# Calculated densities of states near the Fermi level for crystals of space group Pmm2

The densities of states near the Fermi level shown here for 11 crystals of space group Pmm2 come from PBEsol calculations run in GPAW 26.7.0. PBE was used beforehand to relax the crystal structures. Mean atomic masses in the table follow from the formulas and are not results of the calculations.

```
crystal     mean atomic mass (u)  DOS within 0.2 eV of the Fermi level (states/eV per atom)
ZrHf2Nb                   135.28                                                        1.2
Ta2V3Mo3                  100.32                                                        1.1
Al2Ni3Ag3                  69.21                                                        0.6
ZrTaSi2                    82.09                                                        0.5
TiNbW2Si4                  77.60                                                        0.5
TiTaNb2Si4                 65.87                                                        0.5
HfTa3Si4                  104.21                                                        0.4
Ta3NbSi4                   93.51                                                        0.4
In2Cu3Ag3                  92.99                                                        0.3
MgCuPBr                    49.68                                                        0.3
TaWCN                      97.70                                                        0.1
```

Mean atomic mass shows no clear dependence on density of states near the Fermi level here. The highest density of states near the Fermi level in the table belongs to ZrHf2Nb (1.2 states/eV per atom), the lowest to TaWCN (0.1 states/eV per atom).